### Table of outward shift of the neighbours, defect formation energy and maximum shift of a host atom for zirconium vacancies

We calculated the outward shift of the neighbours, defect formation energy and maximum shift of a host atom of 9 zirconium vacancies with SevenNet-0+D3(BJ), using SevenNet 0.13.0, and list them in the following table.

```
crystal      crystal structure                                      defect  mean outward shift of neighbours (Å)  defect formation energy (eV)  max. shift of a host atom (Å)
ZrS2                         –         Zr vacancy, sheet, cell of 35 atoms                                -0.303                         2.030                          1.715
Zr2Hf3Se7S3               P3m1  Zr vacancy (site 1 of 2), cell of 59 atoms                                -0.059                         5.425                          1.016
ZrSe2                CdI2 type                Zr vacancy, cell of 23 atoms                                -0.012                         5.561                          0.479
Zr2HfSe6                 P-3m1                Zr vacancy, cell of 35 atoms                                -0.149                         6.314                          0.168
ZrHfSe4                  P-3m1                Zr vacancy, cell of 35 atoms                                -0.256                         6.454                          0.266
ZrSiC2                    P3m1  Zr vacancy (site 2 of 3), cell of 35 atoms                                 0.077                         7.637                          0.190
ZrHfO4                  I4_1/a                Zr vacancy, cell of 23 atoms                                 0.230                        15.623                          0.350
BaZrO3                  I4/mcm                Zr vacancy, cell of 29 atoms                                 0.056                        15.970                          0.170
Zr2SiGeO8                  I-4  Zr vacancy (site 2 of 2), cell of 23 atoms                                 0.199                        16.395                          0.477
```

Values of outward shift of the neighbours range from -0.303 Å for the Zr vacancy in ZrS2 to 0.230 Å for the Zr vacancy in ZrHfO4. In most cases, the higher the defect formation energy, the larger the outward shift of the neighbours. Compared with the Zr vacancy in Zr2Hf3Se7S3, the Zr vacancy in ZrHfSe4 has a higher defect formation energy (6.454 eV versus 5.425 eV) and yet a smaller outward shift of the neighbours (-0.256 Å versus -0.059 Å). The mean outward shift of the neighbours is 0.162 Å among the 3 crystals that contain oxygen and -0.117 Å among the rest.

Defect energies are for neutral defects, with atoms exchanged with the pure elements.